For 7 films that contain germanium I ran r2SCAN calculations in the unnamed code. The table shows the resulting mean nearest-neighbour distance, work function and density of states near the Fermi level.

```
crystal          crystal structure                     film  mean nearest-neighbour distance (Å)  work function (eV)  DOS within 0.2 eV of the Fermi level (states/eV per atom)
La3ScGe3(11-20)              P-6m2                    4.7 Å                               2.8323               2.825                                                        0.6
TiNiGe2(110)                Pmn2_1                    9.8 Å                               2.4205               4.521                                                        0.6
CoNiSiGe(010)               Pmn2_1                   15.8 Å                               2.2908               4.757                                                        0.5
HfTiSi3Ge(100)                  C2                    4.3 Å                               2.4913               4.274                                                        0.5
ScZrGa2Ge2(010)               Amm2                    9.7 Å                               2.7410               4.104                                                        0.4
Ni4SiGe3(001)                    –  12 Å, Si at the surface                               2.3044               4.389                                                        0.4
NiPdSiGe(010)               Pmn2_1                   10.9 Å                               2.3771               4.697                                                        0.4
```

As a rough trend, the entries with a larger mean nearest-neighbour distance have a smaller work function. It doesn't hold for every pair. For TiNiGe2(110) I get a mean nearest-neighbour distance of 2.4205 Å and a work function of 4.521 eV, for Ni4SiGe3(001) a mean nearest-neighbour distance of 2.3044 Å and a work function of 4.389 eV, so TiNiGe2(110) has the larger mean nearest-neighbour distance but its work function is larger.

The work function ranges from 2.825 eV for La3ScGe3(11-20) up to 4.757 eV for CoNiSiGe(010). I get a mean work function of 4.591 eV for the 4 crystals that contain nickel and 3.734 eV for all others.